**Computed longitudinal speed of sound, phonon-limited resistivity at 300 K, Young's modulus and electron mean free path at 300 K for a set of crystals of three elements**

This table contains calculated longitudinal speed of sound, phonon-limited resistivity at 300 K, Young's modulus and electron mean free path at 300 K for 11 crystals of three elements. Method: PBEsol. Code: unnamed code.

| crystal | structure | longitudinal speed of sound (km/s) | resistivity from phonons at 300 K (μΩ cm) | Young's modulus (GPa) | electron mean free path at 300 K (nm) |
|---|---|---|---|---|---|
| VWN2 | Imm2 | 7.81 | 13.1 | 618.2 | 6.8 |
| AlCuMo | Imma | 6.70 | 38.9 | 286.4 | 4.6 |
| ZrRu2Si2 | I4/mmm | 6.45 | 22.6 | 221.8 | 5.8 |
| Al4CuRh5 | P4/mmm | 6.37 | 8.7 | 276.2 | 25.4 |
| Al2Ru3Mo3 | R32 | 6.29 | 54.2 | 249.8 | 2.2 |
| NbVMo2 | F-43m | 6.15 | 5.6 | 222.7 | 12.0 |
| TiRuGe | P4/nmm | 5.22 | 35.5 | 133.2 | 6.1 |
| AlCuRh | half-Heusler | 4.71 | 21.1 | 19.2 | 5.6 |
| In2Ni2Au | P3m1 | 4.13 | 9.7 | 117.5 | 11.1 |
| La3YN | Pm-3m | 3.94 | 45.9 | 80.3 | 3.0 |
| InAgAu | half-Heusler | 2.90 | 11.2 | 5.0 | 8.7 |

A higher Young's modulus mostly goes with a higher longitudinal speed of sound in these crystals. An exception is Al2Ru3Mo3: its Young's modulus is higher than that of ZrRu2Si2 (249.8 GPa against 221.8 GPa), yet its longitudinal speed of sound is lower (6.29 km/s against 6.45 km/s). VWN2 has the highest longitudinal speed of sound in the table, 7.81 km/s. The lowest is that of InAgAu, 2.90 km/s.